## Maximum atomic spin moment, distance to the site's neighbours and density of states near the Fermi level of point defects in crystals that contain germanium

Listed here are 10 point defects in crystals that contain germanium with their maximum atomic spin moment, distance to the site's neighbours and density of states near the Fermi level, calculated at the PBEsol level using the unnamed code.

| crystal | crystal structure | defect | max. spin moment of an atom (μB) | mean distance to neighbours (Å) | DOS within 0.4 eV of the Fermi level (states/eV per atom) |
|---|---|---|---|---|---|
| Mn2IrGe | F-43m | As-doped, cell of 32 atoms | 3.1 | 2.513 | 0.708 |
| MnCo2Ge | Heusler | Re-doped, cell of 32 atoms | 3.1 | 2.471 | 0.467 |
| NiPd2RuGe2 | P-4m2 | Fe-doped, cell of 24 atoms | 2.8 | 2.871 | 0.669 |
| Fe2CoGe | F-43m | Ru-doped, cell of 32 atoms | 2.7 | 2.483 | 0.686 |
| Fe6Ge2B | P-62m | Si-doped, cell of 27 atoms | 2.2 | 2.396 | 0.678 |
| Fe3Ge | P6_3/mmc | Co-doped, cell of 24 atoms | 2.2 | 2.523 | 0.891 |
| Mn2Ge | P6_3/mmc | 8.33% As | 2.1 | 2.548 | 0.964 |
| Ni2Pd2SiGe3 | Pm | 12.5% Mn, +3% biaxial strain in the (001) plane | 1.9 | 2.640 | 0.343 |
| MnAlGe | P4/nmm | 25% Sn | 1.7 | 2.690 | 0.550 |
| BaCo2Ge2 | I4/mmm | 25% Zn | 0.5 | 2.447 | 0.715 |

Sorting the crystals by maximum atomic spin moment does not bring their densities of states near the Fermi level into any recognizable pattern.